This table reports the band gaps of 11 crystals that contain zinc, calculated with HSE03 using VASP 6.6.1. The geometries used here come from an earlier relaxation with PBEsol. The mean atomic mass is not a calculated result but follows directly from the chemical formula.

```
crystal      structure  mean atomic mass (u)  band gap (eV)
HfZn         CsCl type                 121.9          0.000
Sr2TiZnO6       P4/mmm                  38.4          0.000
ZnBi2O6         Pmn2_1                  64.4          0.632
ZnHgSe2           P3m1                 106.0          0.641
ZnCdTeSe          P3m1                  96.1          0.652
MgZnCd4O6           Cm                  52.9          1.553
ZnSiN2             R3m                  30.4          1.710
ZnS        zinc blende                  48.7          3.243
ZnSiO3            Ibam                  28.3          5.044
ZnF2            rutile                  34.5          5.756
MgZnHF3           Cmcm                  24.6          6.655
```

Crystals with a larger band gap tend to have a lower mean atomic mass. Compared with Sr2TiZnO6, ZnCdTeSe has a larger band gap (0.652 eV vs. 0.000 eV) and still a higher mean atomic mass (96.1 u vs. 38.4 u), contrary to the trend. Despite nearly equal band gap (0.632 eV for ZnBi2O6, 0.641 eV for ZnHgSe2), these two crystals differ clearly in mean atomic mass (64.4 u and 106.0 u).